### Work function and surface energy of films that contain lutetium

The entries in the table are the work function and surface energy of 10 films that contain lutetium, computed with r2SCAN in the unnamed code.

```
crystal            crystal structure    film  work function (eV)  surface energy (J/m²)
Lu4Zn2CuIr(10-10)               R-3m   4.1 Å                 3.2                    1.4
LuNi2B2C(100)                 I4/mmm   6.9 Å                 4.3                    2.5
Ba2LuCu3O6(101)               P4/mmm   7.2 Å                 3.3                    1.0
LuRu2Si2(100)                 I4/mmm   4.2 Å                 4.5                    2.4
LuNi2Ge2(100)                 I4/mmm   4.0 Å                 4.6                    1.5
LuRuB4(010)                     Pbam  17.1 Å                 4.5                    3.1
LuS(10-10)                 NiAs type  18.8 Å                 3.8                    1.0
Lu2AlGaB8(010)                  Amm2   4.6 Å                 4.1                    2.7
ThLuAl6(11-20)                 P-6m2  12.6 Å                 3.8                    1.4
LuC2(100)                     I4/mmm   7.0 Å                 3.4                    1.4
```

The 3 crystals that contain boron have a mean surface energy of 2.8 J/m², compared with 1.4 J/m² for the rest. On the whole, the work function is larger where the surface energy is higher. Lu2AlGaB8(010) and LuNi2Ge2(100) show that the rule can fail. The surface energy is higher for Lu2AlGaB8(010) (2.7 J/m²) than for LuNi2Ge2(100) (1.5 J/m²), whereas the work function is smaller for Lu2AlGaB8(010) (4.1 eV) than for LuNi2Ge2(100) (4.6 eV).